Maximum atomic spin moment and gap between filled and empty levels of point defects in crystals that contain silicon from calculation

This table holds calculated values, not measured ones: the maximum atomic spin moment and gap between filled and empty levels of 8 point defects in crystals that contain silicon, obtained with PW91 in SIESTA 5.4.2. The geometries were fixed in advance by a relaxation with PBE, and these calculations used them as they were.

| crystal | crystal structure | defect | max. spin moment of an atom (μB) | gap between filled and empty levels (eV) |
|---|---|---|---|---|
| SiGeO4 | C222_1 | 6.25% N | 0.758 | 1.09 |
| Y2Si2O7 | C2/m | Si vacancy, cell of 32 atoms | 0.942 | 0.42 |
| SiC7 | P-42m | H interstitial, +0.8% biaxial strain in the (001) plane, cell of 33 atoms | 0.368 | 0.32 |
| Si3N4 | P31c | S-doped, cell of 28 atoms | 0.230 | 0.11 |
| Si3GeSn2N8 | C2 | In-doped, cell of 28 atoms | 0.262 | 0.00 |
| CdSiN2 | R3m | Ag-doped, cell of 28 atoms | 0.220 | 0.00 |
| Hf2SiGeO8 | I-4 | Hf vacancy (site 2 of 2), cell of 23 atoms | 0.742 | 0.00 |
| Si5GeN8 | R-3m | Sb-doped, cell of 56 atoms | 0.219 | 0.00 |

Averaged over the 4 crystals that contain nitrogen, the gap between filled and empty levels is 0.03 eV, compared with 0.46 eV for the remaining crystals. A larger gap between filled and empty levels usually goes with a larger maximum atomic spin moment here. The tendency does not hold for S-doped Si3N4 and the Hf vacancy in Hf2SiGeO8. The gap between filled and empty levels of S-doped Si3N4 is 0.11 eV and that of the Hf vacancy in Hf2SiGeO8 is 0.00 eV, but the maximum atomic spin moment of S-doped Si3N4, 0.230 μB, is smaller than the 0.742 μB of the Hf vacancy in Hf2SiGeO8.